## A table of mean nearest-neighbour distance, formation energy and density of states near the Fermi level for crystals of space group R3m

We calculated the mean nearest-neighbour distance, formation energy and density of states near the Fermi level of 12 crystals of space group R3m with PBEsol, using Quantum ESPRESSO. The results are shown in the table below. We should keep in mind that the mean atomic mass is not a calculated result. It is simply read off from the formula.

```
crystal     mean nearest-neighbour distance (Å)  formation energy (eV/atom)  DOS within 0.2 eV of the Fermi level (states/eV per atom)  mean atomic mass (u)
SrZrPt2Bi2                               2.7768                      -0.764                                                        0.1                   164
Ge5Pb3                                   2.6194                       0.203                                                        0.4                   123
Ge2Pb5C3                                 2.4552                       1.083                                                        0.3                   122
GeSnPb3C3                                2.2953                       1.104                                                        0.4                   106
TaWMoC2                                  2.1336                      -0.160                                                        0.5                    97
Sc2Hf3PC4                                2.3097                      -0.898                                                        0.3                    70
Mg2AuN                                   2.2936                      -0.612                                                        0.1                    65
HfNb2VC4                                 2.1869                      -0.670                                                        0.4                    58
VAlGe2                                   2.7006                       0.123                                                        0.7                    56
InBP2                                    2.1173                       0.138                                                        0.1                    47
Si3GeSnC3                                1.9799                       0.362                                                        0.1                    39
Al4AsN3                                  1.9610                      -0.969                                                        0.1                    28
```

Comparing any two crystals in the table, the one with the larger mean nearest-neighbour distance will usually have the higher mean atomic mass too. This is a general pattern rather than a rule without exceptions. We can see an exception when we compare VAlGe2 with GeSnPb3C3. VAlGe2 has the larger mean nearest-neighbour distance (2.7006 Å against 2.2953 Å), and yet its mean atomic mass of 56 u is lower than the 106 u of GeSnPb3C3. Let us look at one more case that does not follow the pattern. For Mg2AuN the mean nearest-neighbour distance is 2.2936 Å and for TaWMoC2 it is 2.1336 Å, so Mg2AuN has the larger mean nearest-neighbour distance. Even so, its mean atomic mass of 65 u is lower than the value of 97 u for TaWMoC2. The mean nearest-neighbour distance spans a range from 1.9610 Å for Al4AsN3 up to 2.7768 Å for SrZrPt2Bi2. These are the smallest and largest values in the table.